Effective hole mass and minimum direct gap in crystals that contain sulfur

This table holds effective hole mass and minimum direct gap of 11 crystals that contain sulfur. Each value is an r2SCAN+rVV10 result from VASP. These calculations used structures already relaxed with PBE+D3(BJ).

```
crystal            hole mass (mₑ)  minimum direct gap (eV)
W2Se3S (P3m1)                0.72                      1.4
HfSnS4 (P-3m1)               0.72                      1.9
WMo3S8 (Imm2)                0.67                      1.6
ZrSn4Se2S8 (P3m1)            0.60                      1.3
WS2 (R3m)                    0.59                      2.1
HfSn4S10 (C2/m)              0.54                      1.4
PtSn2SeS5 (Cm)               0.51                      1.3
GaInS2 (R3m)                 0.35                      1.3
Zr2Se3S (P3m1)               0.27                      1.2
In2SeS (P-6m2)               0.25                      0.9
GaTlS2 (P-6m2)               0.21                      0.6
```

Sorting by effective hole mass brings out a trend. A larger effective hole mass generally means a larger minimum direct gap. Against the trend, W2Se3S has a larger effective hole mass than WS2, 0.72 mₑ against 0.59 mₑ, and a minimum direct gap that is smaller, 1.4 eV against 2.1 eV. The same break shows for ZrSn4Se2S8 against HfSn4S10. With the larger effective hole mass, 0.60 mₑ against 0.54 mₑ, ZrSn4Se2S8 still has a minimum direct gap that is smaller, 1.3 eV against 1.4 eV. Of the crystals listed, 3 contain tungsten. For them the minimum direct gap averages 1.7 eV. The remaining crystals average 1.2 eV. 2.1 eV for WS2 is the largest minimum direct gap listed. The smallest is 0.6 eV, for GaTlS2.